Table of density of states near the Fermi level and maximum shift of a host atom for point defects in crystals that contain aluminium

For 17 point defects in crystals that contain aluminium, the density of states near the Fermi level and maximum shift of a host atom were calculated with PBEsol, using VASP 6.6.1, and are collected in the following table.

\begin{tabular}{lrrrr}
\hline
crystal & crystal structure & defect & DOS within 0.4 eV of the Fermi level (states/eV per atom) & max. shift of a host atom (Å) \\
\hline
Al & P6\_3/mmc & Al interstitial, cell of 37 atoms & 0.40 & 1.14 \\
NbAl12 & Im-3 & Al interstitial, cell of 27 atoms & 0.38 & 0.68 \\
BaAl9FeNi & P-6m2 & Ni interstitial, cell of 25 atoms & 0.31 & 0.65 \\
SrAl2 & cubic Laves & Al interstitial, cell of 25 atoms & 0.44 & 0.64 \\
Al12W & Im-3 & Al interstitial, cell of 27 atoms & 0.30 & 0.61 \\
Ti3Al8Mo & Imm2 & C interstitial, cell of 25 atoms & 0.52 & 0.18 \\
V2AlC & P6\_3/mmc & C-on-Al antisite, cell of 32 atoms & 0.59 & 0.13 \\
Al3NiCuPt & P4mm & Pt vacancy, cell of 23 atoms & 0.29 & 0.11 \\
AlPt & P2\_13 & Pt vacancy, cell of 31 atoms & 0.25 & 0.10 \\
LiAl2Ir & Heusler & Li vacancy, cell of 31 atoms & 0.39 & 0.10 \\
TiAl4Cu & Cmmm & Al-on-Cu antisite, cell of 24 atoms & 0.52 & 0.08 \\
AlNi & CsCl type & Ni-on-Al antisite, cell of 32 atoms & 0.47 & 0.06 \\
TiTaAl6 & Cmmm & Al-on-Ti antisite, cell of 32 atoms & 0.32 & 0.04 \\
TiAl6W & C2/m & Ti-on-Al antisite (next to 8 Al, 1 Ti and 3 W), cell of 24 atoms & 0.43 & 0.04 \\
Al10WMo & P312 & Mo-on-Al antisite (site 2 of 5), cell of 48 atoms & 0.27 & 0.03 \\
Al6Ag & C2/m & Al-on-Ag antisite, cell of 28 atoms & 0.36 & 0.03 \\
AlCu3 & Cu3Au type & Cu-on-Al antisite, cell of 32 atoms & 0.29 & 0.02 \\
\hline
\end{tabular}

Of all crystals listed, the Al interstitial in Al has the largest maximum shift of a host atom, at 1.14 Å, and the Cu-on-Al antisite in AlCu3 the smallest, at 0.02 Å. In this table, the maximum shift of a host atom does not follow the density of states near the Fermi level in any clear way.